## Sheets that contain vanadium compared by energy above the bulk and density of states near the Fermi level

Here are 15 sheets that contain vanadium. Their energy above the bulk and density of states near the Fermi level were calculated with PBE+D3(BJ) in GPAW.

```
crystal	form	energy above the bulk (J/m²)	DOS within 0.2 eV of the Fermi level (states/eV per atom)
TiVMo2Te8	2 layers	0.748	0.52
VWTeS3	2 layers	0.652	0.57
VMo2Se2S4	2 layers	0.629	0.40
VInSe4	2 layers	0.582	0.50
HfVTe2Se2	2 layers	0.555	0.48
VCrS4	single layer	0.553	0.56
ZrVSe2S2	2 layers	0.550	0.48
Hf2VSe2S4	2 layers	0.479	0.48
LuVS6	2 layers	0.478	0.29
NbVSnS6	single layer	0.477	0.41
ZrHfVSe6	single layer	0.445	0.65
VSnSeS3	single layer	0.409	0.48
VSn2Se5S	single layer	0.407	0.30
V2AsPS6	single layer	0.390	0.53
VClO	single layer	0.262	0.76
```

The highest energy above the bulk belongs to TiVMo2Te8 (0.748 J/m²) and the lowest to VClO (0.262 J/m²). I see no consistent link between the density of states near the Fermi level and the energy above the bulk in these data. Split the table: the 3 crystals that contain tellurium average 0.652 J/m² in energy above the bulk, the others 0.472 J/m².